Each row of the table is one of 6 films that contain hafnium. The columns give the ionisation energy, electron affinity and minimum direct gap. All entries were obtained with PBE in SIESTA 5.4.2. Before these calculations, all structures were relaxed with PBEsol.

\begin{tabular}{lrrrrr}
\hline
crystal & crystal structure & film & ionisation energy (eV) & electron affinity (eV) & minimum direct gap (eV) \\
\hline
KLaHf2O6(100) & I-42m & 8.5 Å & 5.6 & 2.0 & 3.74 \\
Sr2HfTiO6(100) & I4/m & 5.6 Å & 5.0 & 1.4 & 3.59 \\
HfO2(100) & Pca2\_1 & 10.4 Å & 7.0 & 2.8 & 4.15 \\
Li2HfF6(10-10) & P-31m & 4.3 Å & 8.5 & 0.9 & 7.69 \\
HfZnO3(11-20) & R3c & 5.3 Å & 6.3 & 3.3 & 3.04 \\
ZrHfC2(10-10) & R-3m & 3.8 Å & 3.3 & 2.9 & 0.50 \\
\hline
\end{tabular}

The largest minimum direct gap in the table belongs to Li2HfF6(10-10), with 7.69 eV. The smallest belongs to ZrHfC2(10-10), with 0.50 eV. The table shows a tendency. A larger minimum direct gap usually comes with a higher ionisation energy. Compare KLaHf2O6(100) with HfZnO3(11-20). KLaHf2O6(100) has the larger minimum direct gap of the two, 3.74 eV against 3.04 eV. Its ionisation energy is still lower, 5.6 eV against 6.3 eV. This pair is an exception.